## Calculated density of states near the Fermi level and formation energy of crystals of space group P-3m1

The table below lists the density of states near the Fermi level and formation energy of 10 crystals of space group P-3m1, which we calculate with rev-vdW-DF2 in VASP.

\begin{tabular}{lrr}
\hline
crystal & DOS within 0.2 eV of the Fermi level (states/eV per atom) & formation energy (eV/atom) \\
\hline
TiPtTe2Se2 & 0.591 & -0.6895 \\
Tl2HgC2 & 0.553 & 1.6549 \\
Ge2Sb2Te5 & 0.105 & -0.1142 \\
GeSnC & 0.146 & 0.5975 \\
MoSn2Se4S2 & 0.234 & -0.3609 \\
PtWS4 & 0.194 & -0.5199 \\
VSn2S6 & 0.329 & -0.6086 \\
HfPt2Se6 & 0.124 & -0.6947 \\
InBN2 & 0.180 & 0.2493 \\
Co2NiSi6 & 0.236 & -0.4492 \\
\hline
\end{tabular}

- The formation energy ranges from -0.6947 eV/atom for HfPt2Se6 to 1.6549 eV/atom for Tl2HgC2.
- We find no clear connection between the formation energy and the density of states near the Fermi level of these crystals.
- Of the crystals in the table, 3 contain platinum. Their mean formation energy is -0.6347 eV/atom, that of the others 0.1384 eV/atom.